**Calculated substitution energy, distance to the site's neighbours and change in volume per atom of vanadium-doped crystals**

Below, 15 vanadium-doped crystals are compared by their substitution energy, distance to the site's neighbours and change in volume per atom. Every entry is a calculated result, obtained with MACE-MPA-0+D3(BJ) in MACE 0.3.16.

| crystal | crystal structure | defect | substitution energy (eV) | mean distance to neighbours (Å) | change in volume (%) |
|---|---|---|---|---|---|
| CdTe | P3_121 | V-doped, cell of 24 atoms | 1.33 | 2.8231 | -5.0 |
| Mo4Te3S5 | P3m1 | V-doped, cell of 48 atoms | -0.07 | 2.6514 | -0.3 |
| TiSnSe4 | P3m1 | V-doped, cell of 24 atoms | 1.49 | 2.5623 | -0.8 |
| WMoSe4 | C2/m | V-doped, cell of 24 atoms | 0.20 | 2.4931 | -0.2 |
| Sn2SeS3 | P3m1 | V-doped, cell of 24 atoms | -0.52 | 2.4701 | -2.3 |
| Mo4Se5S3 | P3m1 | V-doped, cell of 36 atoms | 0.16 | 2.4239 | 0.0 |
| W2Mo2Se5S3 | P3m1 | V-doped, cell of 36 atoms | 0.16 | 2.4218 | -0.1 |
| SnS2 | CdI2 type | V-doped, cell of 27 atoms | -0.64 | 2.4208 | -2.6 |
| W2SeS3 | P3m1 | V-doped, +1% biaxial strain in the (0001) plane, cell of 24 atoms | 0.06 | 2.3761 | -0.2 |
| MoSeS | P-6m2 | V-doped, cell of 24 atoms | 0.18 | 2.3761 | -0.3 |
| WMo2S6 | Cm | V-doped, cell of 27 atoms | 0.05 | 2.3533 | -0.7 |
| ZnS | wurtzite | V-doped, cell of 48 atoms | 0.99 | 2.3145 | 0.0 |
| SiC | P6_3mc | V-doped, cell of 48 atoms | 2.25 | 1.9263 | 0.6 |
| Si3Ge3N8 | Cc | V-doped, cell of 28 atoms | -0.21 | 1.8402 | 0.2 |
| MgSiN2 | Pna2_1 | V-doped, cell of 32 atoms | 1.92 | 1.8164 | 1.7 |

The change in volume per atom ranges from -5.0 % for V-doped CdTe to 1.7 % for V-doped MgSiN2. Where the distance to the site's neighbours is larger, the change in volume per atom is mostly smaller. The tendency does not hold for V-doped Mo4Se5S3 and V-doped WMo2S6. Of the two, V-doped Mo4Se5S3 has the larger distance to the site's neighbours, at 2.4239 Å compared with 2.3533 Å. Its change in volume per atom, however, is larger: 0.0 % compared with -0.7 %.

The defects carry no charge. Their energies are for exchange of atoms with the pure elements.